**Data for crystals that contain sulfur: mean nearest-neighbour distance, effective hole mass and minimum direct gap**

Calculations with revPBE+D3(BJ) in GPAW 26.7.0 were performed for 14 crystals that contain sulfur, and the resulting mean nearest-neighbour distance, effective hole mass and minimum direct gap are collected in the table below.

| crystal | structure | mean nearest-neighbour distance (Å) | hole mass (mₑ) | minimum direct gap (eV) |
|---|---|---|---|---|
| Be4SeS3 | P-43m | 2.0976 | 0.426 | 2.6 |
| BeHgS2 | P-4m2 | 2.2235 | 0.339 | 1.3 |
| Zn4SeS3 | P-43m | 2.3376 | 0.348 | 2.0 |
| Al4SeS3 | P3m1 | 2.3427 | 0.515 | 2.4 |
| Al2SeS | P-6m2 | 2.3784 | 0.472 | 2.3 |
| Ga4SeS3 | P3m1 | 2.3836 | 0.332 | 1.4 |
| Al4Se3S | P3m1 | 2.4126 | 0.428 | 2.3 |
| MgHgS2 | P-4m2 | 2.4579 | 0.410 | 1.4 |
| Cd4SeS3 | P-43m | 2.5389 | 0.283 | 1.1 |
| In4SeS3 | P3m1 | 2.5581 | 0.237 | 0.8 |
| In2SeS | P-6m2 | 2.5906 | 0.181 | 0.5 |
| KLuS2 | R-3m | 2.7981 | 0.509 | 3.1 |
| RbLuS2 | R-3m | 2.8394 | 0.513 | 3.1 |
| CsLuS2 | R-3m | 2.8857 | 0.526 | 2.8 |

For most entries, a larger minimum direct gap is accompanied by a larger effective hole mass. An exception is found in Be4SeS3 and Al2SeS: Be4SeS3 has the larger minimum direct gap of the two (2.6 eV against 2.3 eV), yet its effective hole mass is smaller than that of Al2SeS (0.426 mₑ against 0.472 mₑ). The tendency is also not followed by KLuS2 and Al4SeS3. For KLuS2, the minimum direct gap (3.1 eV) is larger than for Al4SeS3 (2.4 eV), but the effective hole mass (0.509 mₑ) is smaller than for Al4SeS3 (0.515 mₑ). For the 3 crystals that contain lutetium, the mean minimum direct gap is 3.0 eV. For the remaining crystals it is 1.6 eV. Along Al4SeS3 2.4 eV, Ga4SeS3 1.4 eV, In4SeS3 0.8 eV, where only one element moves down its group, each step is accompanied by a fall in the minimum direct gap.